# Table of ionisation energy, minimum direct gap and electron affinity for films that contain phosphorus

The table below lists ionisation energy, minimum direct gap and electron affinity for 10 films that contain phosphorus, calculated with WC in Quantum ESPRESSO 7.5. Geometries come from an earlier relaxation with PBE.

| crystal | crystal structure | film | ionisation energy (eV) | minimum direct gap (eV) | electron affinity (eV) |
|---|---|---|---|---|---|
| AlPO4(001) | P2_1 | 4.5 Å | 8.258 | 5.5 | 2.7 |
| Hf2P2S(10-11) | P-3m1 | 6.2 Å | 3.798 | 0.6 | 3.3 |
| B2PN(11-20) | P3m1 | 8.7 Å | 4.741 | 1.0 | 3.9 |
| In2AsP(100) | Pmn2_1 | 8.6 Å | 5.063 | 1.0 | 4.1 |
| InP(110) | zinc blende | 12.6 Å | 5.171 | 0.9 | 4.3 |
| Al5As4P(11-20) | R3m | 8.0 Å | 5.433 | 1.4 | 4.3 |
| Al2GaP3(11-20) | P3m1 | 7.8 Å | 5.629 | 1.5 | 4.3 |
| Al3AsP2(010) | Imm2 | 11.8 Å | 5.485 | 1.6 | 4.5 |
| AlP(110) | zinc blende | 9.7 Å | 5.700 | 1.3 | 4.7 |
| BP(110) | zinc blende | 6.4 Å | 5.758 | 1.5 | 5.2 |

Minimum direct gap is largest for AlPO4(001) (5.5 eV) and smallest for Hf2P2S(10-11) (0.6 eV). Minimum direct gap and ionisation energy tend to rise together: where minimum direct gap is larger, ionisation energy is usually higher.

Al3AsP2(010) and AlP(110) run against this tendency. Al3AsP2(010) has the larger minimum direct gap, 1.6 eV against 1.3 eV, yet its ionisation energy is lower: 5.485 eV against 5.700 eV. The 5 entries that contain aluminium have an average minimum direct gap of 2.3 eV, compared with 1.0 eV for all other entries.